Here we report the electron affinity, ionisation energy and minimum direct gap for 13 films that contain antimony, all calculated with PBE+D3(BJ) using SIESTA 5.4.2. A prior relaxation with PBEsol provides the crystal structures for these calculations.

| crystal | crystal structure | film | electron affinity (eV) | ionisation energy (eV) | minimum direct gap (eV) |
|---|---|---|---|---|---|
| In5Bi2Sb3(110) | – | 12 Å, Bi at the surface | 3.38 | 3.98 | 0.6 |
| Al4Ga2Bi3Sb3(11-20) | – | 9 Å, Bi at the surface | 3.57 | 4.11 | 1.1 |
| GaInSb2(11-20) | P3m1 | 8.9 Å | 3.60 | 4.63 | 1.3 |
| InSb(110) | – | 12 Å, Sb at the surface | 3.70 | 4.39 | 0.7 |
| AlIn2Sb3(100) | I-4m2 | 9.1 Å | 3.70 | 4.50 | 0.9 |
| GaSb(10-10) | wurtzite | 7.5 Å | 3.81 | 4.42 | 0.8 |
| Al2GaSb3(11-20) | – | 9 Å, Sb at the surface | 3.90 | 4.60 | 1.1 |
| Al2Ga3Sb2As3(11-20) | R3m | 8.3 Å | 3.91 | 4.78 | 1.3 |
| Al4Ga2Sb3As3(11-20) | – | 9 Å, As at the surface | 3.98 | 4.83 | 0.9 |
| In5Sb3As2(110) | – | 12 Å, As at the surface | 4.00 | 4.55 | 0.6 |
| Al5Sb4As(11-20) | R3m | 8.6 Å | 4.01 | 4.77 | 1.1 |
| In6SbAs2P3(10-10) | P31m | 6.4 Å | 4.13 | 5.04 | 1.3 |
| ZnSb2O6(001) | P4_2/mnm | 18.7 Å | 6.22 | 6.84 | 0.6 |

In most cases, a crystal whose electron affinity is larger also has a higher ionisation energy. GaSb(10-10) and GaInSb2(11-20) run against this tendency: GaSb(10-10) has the larger electron affinity (3.81 eV against 3.60 eV), yet its ionisation energy is lower (4.42 eV against 4.63 eV). ZnSb2O6(001) has the largest electron affinity in the table, at 6.22 eV, and In5Bi2Sb3(110) has the smallest, at 3.38 eV.